### Poisson's ratio and formation energy for crystals of 5 elements

The table lists the Poisson's ratio and formation energy of 8 crystals of 5 elements, calculated with MACE-MPA-0+D3(BJ) in MACE 0.3.16.

```
crystal               Poisson's ratio  formation energy (eV/atom)
Bi2Sb2TeSe2S3 (Pm)              0.304                       -0.37
AlGaCu2Te2Se2 (C2)              0.333                       -0.37
GaIn3Te2SeS (P3m1)              0.300                       -0.39
Al3GaIn4Se4S4 (Pm)              0.248                       -0.63
Na2GaH4ClO4 (P4/nmm)            0.303                       -1.65
Al2GaInCu4O8 (P2/m)             0.337                       -1.75
Mg2Zn4GaIn3O12 (Pm)             0.368                       -1.84
BaSrZrTiO6 (F-43m)              0.260                       -3.40
```

At the two ends of the Poisson's ratio range are Mg2Zn4GaIn3O12, with 0.368, and Al3GaIn4Se4S4, with 0.248. The Poisson's ratio and the formation energy show no clear relation in this table.

Similar Poisson's ratios do not imply similar formation energies: AlGaCu2Te2Se2 and Al2GaInCu4O8 have Poisson's ratios of 0.333 and 0.337 but formation energies of -0.37 eV/atom and -1.75 eV/atom. Among the 3 crystals that contain sulfur, the Poisson's ratio averages 0.284. The other crystals average 0.320.